Calculated values of maximum atomic spin moments for crystals of space group R3m that contain oxygen

We calculated the maximum atomic spin moments of 8 crystals of space group R3m that contain oxygen with rSCAN, using VASP, and collect the results in the table below. The geometries underlying these results were relaxed with PBEsol in a preceding step. The mean atomic mass is determined by the composition and is therefore not an outcome of the calculations.

| crystal | mean atomic mass (u) | max. spin moment of an atom (μB) |
|---|---|---|
| HfCrNO | 65 | 1.309 |
| Ba3Mn2RhO9 | 51 | 2.700 |
| Ba3Mn2RuO9 | 51 | 2.714 |
| Ba3Mn2IrO9 | 57 | 2.726 |
| MnNiAs2O6 | 36 | 3.015 |
| HfFeNO | 66 | 3.034 |
| MnAsO3 | 36 | 3.803 |
| Li2Ta3MnO8 | 53 | 4.311 |

With a maximum atomic spin moment of 4.311 μB, Li2Ta3MnO8 stands at the upper end of the range, while HfCrNO, at 1.309 μB, marks the lower end. The mean atomic mass does not follow the maximum atomic spin moment in any clear way across the table. The maximum atomic spin moment of MnNiAs2O6 (3.015 μB) is close to that of HfFeNO (3.034 μB), while the mean atomic mass of MnNiAs2O6 (36 u) departs clearly from that of HfFeNO (66 u). Not every crystal treated here is necessarily one that can be made, since calculations of this kind do not show this, and some exist only on paper.